The table below lists maximum gap near the Fermi level, outward shift of the neighbours and maximum shift of a host atom for 20 point defects in crystals that contain selenium, all calculated with r2SCAN+D3(BJ) in VASP.

| crystal | crystal structure | defect | max. gap near the Fermi level (eV) | mean outward shift of neighbours (Å) | max. shift of a host atom (Å) |
|---|---|---|---|---|---|
| ZrHf3Se3S5 | Pm | S vacancy (site 4 of 5), cell of 35 atoms | 1.173 | 0.4 | 0.39 |
| ZrSeS | P3m1 | S vacancy, cell of 26 atoms | 1.166 | 0.3 | 0.35 |
| MoSeS | P-3m1 | Se-on-Mo antisite, cell of 24 atoms | 0.432 | 0.1 | 0.19 |
| BiSb3Se6 | R3m | Bi-on-Sb antisite (site 3 of 3), cell of 30 atoms | 0.269 | 0.1 | 0.09 |
| W2Mo2Se3S5 | P3m1 | Se-on-S antisite (site 3 of 5), cell of 36 atoms | 0.875 | 0.0 | 0.05 |
| In2SeS | P-3m1 | In-on-S antisite, cell of 32 atoms | 0.542 | 0.0 | 0.17 |
| HfPtSe2S2 | Pm | Hf vacancy, cell of 23 atoms | 0.529 | 0.0 | 0.33 |
| Mo4Se7S | P3m1 | Se vacancy (site 6 of 7), cell of 35 atoms | 0.395 | 0.0 | 0.05 |
| ZrTiSe2S2 | P3m1 | S-on-Se antisite (next to 3 Ti), cell of 24 atoms | 0.344 | 0.0 | 0.03 |
| Sb6Te8Se | Cm | Se-on-Te antisite (site 4 of 5), cell of 30 atoms | 0.330 | 0.0 | 0.06 |
| TiSnSe2S2 | P3m1 | S-on-Sn antisite, cell of 24 atoms | 0.414 | -0.1 | 0.08 |
| Mo2TeSe3 | P3m1 | Te vacancy, cell of 23 atoms | 0.344 | -0.1 | 0.10 |
| WMoSe4 | P-6m2 | Se vacancy (next to 3 W), cell of 23 atoms | 0.665 | -0.1 | 0.09 |
| HfSnSe3S | P3m1 | S-on-Hf antisite, cell of 24 atoms | 0.793 | -0.1 | 0.11 |
| W2Se3S | P-6m2 | Se vacancy (site 1 of 3), cell of 35 atoms | 0.588 | -0.1 | 0.10 |
| Sb2Se3 | Pnma | Se vacancy (2-fold site), cell of 39 atoms | 0.421 | -0.2 | 0.19 |
| InSe | P6_3/mmc | Se vacancy, cell of 31 atoms | 0.564 | -0.2 | 0.25 |
| HfSeS | Cm | Hf vacancy (next to 3 S and 3 Se), cell of 26 atoms | 1.358 | -0.3 | 1.98 |
| SiSe2 | P2_1/c | Si vacancy (site 1 of 2), cell of 23 atoms | 2.070 | -0.4 | 1.13 |
| Ga4Se3S | P3m1 | Ga vacancy (site 1 of 8), cell of 47 atoms | 1.410 | -0.7 | 2.22 |

- The Si vacancy in SiSe2 has the largest maximum gap near the Fermi level here (2.070 eV), and the Bi-on-Sb antisite in BiSb3Se6 the smallest (0.269 eV).
- In general, a larger maximum gap near the Fermi level comes with a larger maximum shift of a host atom in this table.
- Against the tendency, the Se-on-S antisite in W2Mo2Se3S5 and the Se vacancy in Sb2Se3 stand the other way round in maximum shift of a host atom: the Se-on-S antisite in W2Mo2Se3S5 has the larger maximum gap near the Fermi level (0.875 eV vs. 0.421 eV), but a maximum shift of a host atom of 0.05 Å, which is smaller than 0.19 Å.
- One more exception concerns the Se vacancy in WMoSe4 and the Se-on-Mo antisite in MoSeS. The maximum gap near the Fermi level is 0.665 eV for the Se vacancy in WMoSe4 and 0.432 eV for the Se-on-Mo antisite in MoSeS, so the maximum gap near the Fermi level of the Se vacancy in WMoSe4 is larger. Even so, the Se vacancy in WMoSe4 ends up with a maximum shift of a host atom of 0.09 Å, which is smaller than the 0.19 Å of the Se-on-Mo antisite in MoSeS.